Results for crystals of space group Cc: volume per atom, formation energy and net spin moment per atom

For 14 crystals of space group Cc, the table shows volume per atom, formation energy and net spin moment per atom. These are results of PBE+U calculations run in VASP. Mean atomic mass is taken from the formula rather than calculated.

| crystal | volume per atom (Å³) | formation energy (eV/atom) | mean atomic mass (u) | net moment per atom (μB) |
|---|---|---|---|---|
| Li4Fe2OF8 | 10.5 | −2.811 | 20 | 0.000 |
| Mg2NiRhO5 | 11.1 | −1.938 | 32 | 0.333 |
| MgScV3O8 | 11.5 | −2.886 | 27 | 0.308 |
| Nb2Cr2Co2O9 | 11.7 | −2.262 | 37 | 0.933 |
| Li2Fe4OF8 | 11.9 | −2.559 | 27 | 0.000 |
| NaBe3CoF9 | 12.5 | −3.234 | 20 | 0.214 |
| Sr2VAs2O9 | 13.6 | −2.514 | 37 | 0.071 |
| VSbO3 | 13.8 | −2.062 | 44 | 0.400 |
| FeAg4O3 | 15.2 | −0.489 | 67 | 0.000 |
| Sr3MnO4F | 15.4 | −2.953 | 45 | 0.444 |
| BaNaCoF6 | 16.7 | −3.099 | 37 | 0.444 |
| Ni6SnO8 | 18.4 | −0.860 | 40 | 0.000 |
| Cs2FeP2O7 | 20.2 | −2.558 | 41 | 0.000 |
| Na4Eu2SnP4 | 26.3 | −0.628 | 58 | 1.273 |

There is no clear relation between the mean atomic mass and the net spin moment per atom in this table. Among the crystals, the 4 that contain iron average 0.000 μB in net spin moment per atom. The others average 0.442 μB.